### Table of crystals that contain oxygen with band gaps

We calculated the band gaps of 7 crystals that contain oxygen. The method was PBEsol. The calculations ran in GPAW 26.7.0. These calculations start from structures relaxed with r2SCAN+rVV10. The mean atomic mass comes from the formula alone. No calculation was needed for it.

```
crystal	structure	band gap (eV)	mean atomic mass (u)
PbO	P4/nmm	1.551	111.60
AgPbBrO	P4/nmm	0.217	102.74
GeSnO2	P4mm	0.510	55.83
ZnSnO2	P4mm	1.445	54.02
CO2	Pa-3	6.900	14.67
CO2	rutile	6.623	14.67
CO2	fluorite	0.000	14.67
```

The band gap ranges from 0.000 eV for CO2 (fluorite) to 6.900 eV for CO2 (Pa-3). There is no clear link between the mean atomic mass and the band gap in this set. Group the crystals by whether they contain carbon. There are 3 that do, with a mean band gap of 4.508 eV. The others have a mean band gap of 0.931 eV.